Mean nearest-neighbour distances of crystals that contain arsenic

Below are mean nearest-neighbour distances for 10 crystals that contain arsenic. They come from calculations with GFN1-xTB, carried out in tblite 0.8.0. The mean atomic mass needs no calculation, since it follows from the formula of each crystal.

```
crystal      structure  mean nearest-neighbour distance (Å)  mean atomic mass (u)
In6As4PN          Pmm2                                 2.47                  86.1
In6SbAs3P2        P31m                                 2.62                  91.4
In3As2P             C2                                 2.60                  87.5
Al3GaBAs5          R3m                                 2.32                  53.6
AlGa3AsP3           Cm                                 2.41                  50.5
Al5Ga3As8         P3m1                                 2.44                  59.0
Ga4As2PN            Cm                                 2.27                  59.2
Al3Ga4InAs8       P3m1                                 2.44                  67.1
Ga6As5P             Cm                                 2.48                  68.7
AlGa3AsP3          R3m                                 2.43                  50.5
```

The mean nearest-neighbour distance is largest for In6SbAs3P2, with 2.62 Å, and smallest for Ga4As2PN, with 2.27 Å. There is a tendency for mean nearest-neighbour distance and mean atomic mass to go up together, with some exceptions. Compare AlGa3AsP3 (R3m) and Ga4As2PN: mean nearest-neighbour distance 2.43 Å and 2.27 Å, mean atomic mass 50.5 u and 59.2 u. Here the crystal with the larger mean nearest-neighbour distance has the lower mean atomic mass, against the trend.